Here we look at 7 sheets that contain sulfur. Their energy above the bulk, mean nearest-neighbour distance, layer spacing and band gap were calculated with r2SCAN+D3(BJ), using GPAW 26.7.0, and are collected in the table.

| crystal | form | energy above the bulk (J/m²) | mean nearest-neighbour distance (Å) | layer spacing (Å) | band gap (eV) |
|---|---|---|---|---|---|
| Ga2SeS | 4 layers | 0.27 | 2.398 | 7.890 | 1.645 |
| GaIn2SeS3 | 2 layers | 0.29 | 2.458 | 12.822 | 0.000 |
| Ga4SeS3 | 3 layers | 0.27 | 2.356 | 7.849 | 2.119 |
| PdPtTeS | 4 layers | 0.79 | 2.464 | 6.321 | 0.000 |
| W3MoSeS7 | 2 layers | 0.46 | 2.412 | 6.277 | 1.248 |
| NbS2 | 2 layers | 0.45 | 2.471 | 6.118 | 0.000 |
| ZrS2 | 2 layers | 0.35 | 2.563 | 5.868 | 1.466 |

A mean energy above the bulk of 0.28 J/m² is found for the 3 crystals that contain gallium, and one of 0.51 J/m² for the rest. Here the energy above the bulk and the band gap tend to move in opposite directions. A case that runs against it is W3MoSeS7, whose energy above the bulk of 0.46 J/m² exceeds the 0.29 J/m² of GaIn2SeS3, while its band gap of 1.248 eV is larger than the value for GaIn2SeS3, 0.000 eV.